## Calculated formation energy and mean nearest-neighbour distance for crystals of space group Immm

For 12 crystals of space group Immm we calculated the formation energy and mean nearest-neighbour distance with PBEsol in ABINIT 10.8.3, and the table collects those values.

```
crystal    formation energy (eV/atom)  mean nearest-neighbour distance (Å)
Hf3TiO8                       −3.4475                                2.006
HfSiGe2O8                     −2.3661                                1.850
Si2GeSnO8                     −2.1591                                1.824
Y2Sc3N5                       −1.9568                                2.277
W3SnO8                        −1.7976                                1.993
Sc3Al2N5                      −1.7577                                2.104
WSn3O8                        −1.7185                                2.013
Y2Al3N5                       −1.2703                                2.127
K2ZnO2                        −1.1859                                2.253
Hf2TiC3                       −0.9356                                2.236
Y2Ga3N5                       −0.7263                                2.172
Y2In3N5                       −0.6560                                2.343
```

Among these crystals, Y2In3N5 has the largest mean nearest-neighbour distance, 2.343 Å, while Si2GeSnO8 has the smallest, 1.824 Å. Now compare mean nearest-neighbour distance with formation energy: crystals with a larger mean nearest-neighbour distance mostly have a higher formation energy too. If you compare Y2Sc3N5 with Y2Al3N5, it goes against the trend. Y2Sc3N5 has the larger mean nearest-neighbour distance (2.277 Å against 2.127 Å), and still its formation energy (−1.9568 eV/atom) is lower than that of Y2Al3N5 (−1.2703 eV/atom). If we go down the group in the series Y2Al3N5 2.127 Å, Y2Ga3N5 2.172 Å, Y2In3N5 2.343 Å, the mean nearest-neighbour distance keeps rising.